## Calculated gap between filled and empty levels and defect formation energy of point defects in crystals that contain aluminium

We calculated the gap between filled and empty levels and defect formation energy for 12 point defects in crystals that contain aluminium using PBE in GPAW, and the results are gathered in the table.

\begin{tabular}{lrrrr}
\hline
crystal & crystal structure & defect & gap between filled and empty levels (eV) & defect formation energy (eV) \\
\hline
AlSb & zinc blende & Li interstitial, cell of 33 atoms & 0.00 & 0.42 \\
Al4SiGeS10 & Pmn2\_1 & S interstitial, cell of 33 atoms & 1.19 & 0.62 \\
AlInCdO4 & R3m & In-on-Cd antisite, cell of 28 atoms & 0.00 & -0.46 \\
AlGaInAs3 & P3m1 & Al-on-In antisite, cell of 24 atoms & 0.16 & -0.59 \\
AlP & zinc blende & P-on-Al antisite, cell of 54 atoms & 0.06 & 1.69 \\
Al4Ga4Sb5As3 & Cm & Ga vacancy (site 2 of 4), cell of 31 atoms & 0.00 & 2.41 \\
AlGaS3 & C2/m & Ga vacancy, cell of 29 atoms & 0.14 & 3.67 \\
Al2Ru & I4/mmm & H interstitial, cell of 28 atoms & 0.00 & 0.89 \\
AlFeBi2O6 & R3 & F interstitial, cell of 31 atoms & 0.47 & 0.32 \\
InAlN2 & Pmn2\_1 & In interstitial, cell of 33 atoms & 0.00 & 7.57 \\
CsAlO2 & Fd-3m & Al interstitial, cell of 33 atoms & 0.73 & 6.08 \\
MgAlInO4 & R3m & In-on-Al antisite, cell of 28 atoms & 2.36 & 4.06 \\
\hline
\end{tabular}

Knowing the gap between filled and empty levels of a crystal here tells you little about its defect formation energy, because the two do not track each other in any clear way. The 4 crystals that contain oxygen have a mean gap between filled and empty levels of 0.89 eV. The others average 0.19 eV. These are neutral defects. Any atom added or removed is taken from or given to the pure element.